Mean nearest-neighbour distance and surface energy of films that contain aluminium

This table gives calculated values of the mean nearest-neighbour distance and surface energy for 14 films that contain aluminium. The calculations used SevenNet-l3i5 as implemented in SevenNet.

```
crystal            crystal structure    film  mean nearest-neighbour distance (Å)  surface energy (J/m²)
Al4GaAs5(11-20)                  R3m   4.1 Å                                 2.44                    0.5
Al2Ga3As5(010)                    Cm   4.0 Å                                 2.42                    0.5
Al2Ga3P5(11-20)                  R3m   5.8 Å                                 2.35                    0.8
Al3Ni(11-20)                    R-3m   8.6 Å                                 2.48                    1.2
AlGa2As2P(11-20)                P3m1   8.0 Å                                 2.40                    0.6
AlGaInP3(11-20)                 P3m1   4.0 Å                                 2.35                    0.6
Al2O3(001)                      C2/m  11.0 Å                                 1.78                    1.4
Al2Mo(010)                      Cmmm   6.1 Å                                 2.67                    1.9
AlInCu2O4(10-10)               P-3m1  10.8 Å                                 1.90                    0.4
AlN(110)                 zinc blende   6.2 Å                                 1.84                    2.2
AlNi(110)                  CsCl type   6.1 Å                                 2.47                    1.5
AlGaAg2O4(11-20)               P-3m1   6.0 Å                                 1.91                    0.8
AlGa2In2P5(11-20)                R3m   6.0 Å                                 2.39                    0.7
ScAl2InO6(10-10)               P-3m1  11.2 Å                                 1.91                    1.0
```

Among these crystals, the surface energy is highest for AlN(110) and lowest for AlInCu2O4(10-10), at 2.2 J/m² and 0.4 J/m² respectively. Knowing the mean nearest-neighbour distance of a crystal in this table says little about its surface energy. A similar mean nearest-neighbour distance does not guarantee a similar surface energy. Al4GaAs5(11-20) (2.44 Å) and AlNi(110) (2.47 Å) are close in mean nearest-neighbour distance, yet their surface energy is 0.5 J/m² and 1.5 J/m².